The numbers below are calculated, not measured: mean nearest-neighbour distance and minimum direct gap for 9 crystals that contain bismuth, obtained with PBE+D3(BJ) in VASP.

<table>
<tr><th>crystal</th><th>structure</th><th>mean nearest-neighbour distance (Å)</th><th>minimum direct gap (eV)</th></tr>
<tr><td>Bi2SeS2</td><td>Pm</td><td>2.7963</td><td>0.49</td></tr>
<tr><td>Bi3SbS6</td><td>R3m</td><td>2.7566</td><td>0.44</td></tr>
<tr><td>BiCl3</td><td>C2/m</td><td>2.7383</td><td>3.19</td></tr>
<tr><td>AgBiSe2</td><td>P3m1</td><td>2.6747</td><td>1.10</td></tr>
<tr><td>Mg3Bi2S2Cl8</td><td>C2/m</td><td>2.5937</td><td>2.04</td></tr>
<tr><td>HgBiO2</td><td>C2/m</td><td>2.2279</td><td>1.17</td></tr>
<tr><td>SrBi2O4</td><td>C2/m</td><td>2.1503</td><td>2.56</td></tr>
<tr><td>AlBiO3</td><td>R-3</td><td>1.9486</td><td>3.23</td></tr>
<tr><td>AuBiH4O4</td><td>P2/m</td><td>1.2251</td><td>2.60</td></tr>
</table>

If you sort by mean nearest-neighbour distance, Bi2SeS2 comes out on top with 2.7963 Å and AuBiH4O4 at the bottom with 1.2251 Å. On the whole, mean nearest-neighbour distance and minimum direct gap move in opposite directions here. Where the mean nearest-neighbour distance is larger, the minimum direct gap is usually smaller. For BiCl3 and HgBiO2, the mean nearest-neighbour distance is 2.7383 Å and 2.2279 Å, and the minimum direct gap is 3.19 eV and 1.17 eV. Here the crystal with the larger mean nearest-neighbour distance has the larger minimum direct gap, against the tendency.